### Computed maximum atomic spin moments of crystals that contain sulfur

For 10 crystals that contain sulfur the maximum atomic spin moments were computed with PBEsol, using GPAW, and the results are listed below. Unlike the other columns, the mean atomic mass does not depend on the calculations. It is given by the formula.

```
crystal            mean atomic mass (u)  max. spin moment of an atom (μB)
NiGe3S4 (Pmmm)                    50.60                               0.1
CoNi2Sn2S2 (C2/m)                 68.27                               0.6
Li2Cr2CS (P4mm)                   26.99                               0.2
Fe4Se3S3 (R32)                    55.65                               0.6
HfCrAgS4 (P2/m)                   66.66                               2.6
NaFeS2 (P4_12_12)                 35.74                               2.7
Fe2S3O12 (R-3)                    23.52                               4.0
Mn3Se2S (C2/m)                    59.14                               4.0
MnHgSeS (Cm)                      91.64                               4.0
VS2 (Pa-3)                        38.35                               1.4
```

Comparing the mean atomic mass with the maximum atomic spin moment across the table, no obvious trend shows up.